## Density and mean nearest-neighbour distance in a set of crystals of space group P4_2/mmc

We used SevenNet 0.13.0 with SevenNet-0 to calculate the density and mean nearest-neighbour distance of 11 crystals of space group P4_2/mmc. The table shows what came out. Unlike the other columns, the mean atomic mass is taken from the formula and not from the calculations.

```
crystal  mean atomic mass (u)  density (g/cm³)  mean nearest-neighbour distance (Å)
CuO                     39.77             5.95                                1.954
TaO2F                   57.99             6.26                                1.966
ZnO                     40.69             5.51                                2.024
ZrH                     46.12             5.78                                2.053
ZrNF                    41.41             5.81                                2.259
CuS                     47.80             4.37                                2.286
SbS2F                   51.22             2.96                                2.422
CuSe                    71.26             5.45                                2.424
NbNiSi                  59.89             6.40                                2.485
NaPbAs                 101.70             5.29                                2.828
YPtBi                  164.32            10.42                                2.951
```

In general, the mean atomic mass and the mean nearest-neighbour distance go up together, although not in every case. This does not hold for TaO2F and ZrNF, though: the mean atomic mass of TaO2F is higher (57.99 u compared with 41.41 u), yet its mean nearest-neighbour distance is smaller than that of ZrNF (1.966 Å compared with 2.259 Å).